Here are 8 crystals that contain indium with their minimum direct gap, formation energy, volume per atom and effective electron mass. The values come from revTPSS calculations run in VASP 6.6.1. Calculations like these don't tell us whether all of these crystals can actually be made. Some of them exist only on paper.

```
crystal,minimum direct gap (eV),formation energy (eV/atom),volume per atom (Å³),electron mass (mₑ)
Sc3In2N5 (I4/mmm),0.39,-1.102,12.0,0.26
Y2AlIn3N6 (Cm),0.48,-0.620,12.8,0.08
GaIn3S6 (R3),0.78,-0.556,21.3,0.08
ScInN2 (P3m1),1.26,-0.762,15.2,0.17
Y3AlInN5 (R3m),1.44,-1.193,13.0,0.38
Sc3AlInN5 (R3m),1.68,-1.349,11.2,0.45
Ga3In3WO12 (R3),2.29,-1.732,11.5,0.25
Al3InO6 (R3),3.67,-2.672,9.6,0.34
```

On the whole, formation energy goes down as minimum direct gap goes up: where the minimum direct gap is larger, the formation energy tends to be lower. This does not hold for GaIn3S6 and Sc3In2N5, though: the minimum direct gap of GaIn3S6 is larger (0.78 eV compared with 0.39 eV), yet its formation energy is higher than that of Sc3In2N5 (−0.556 eV/atom compared with −1.102 eV/atom). Al3InO6 has the largest minimum direct gap in the table at 3.67 eV, and Sc3In2N5 the smallest at 0.39 eV.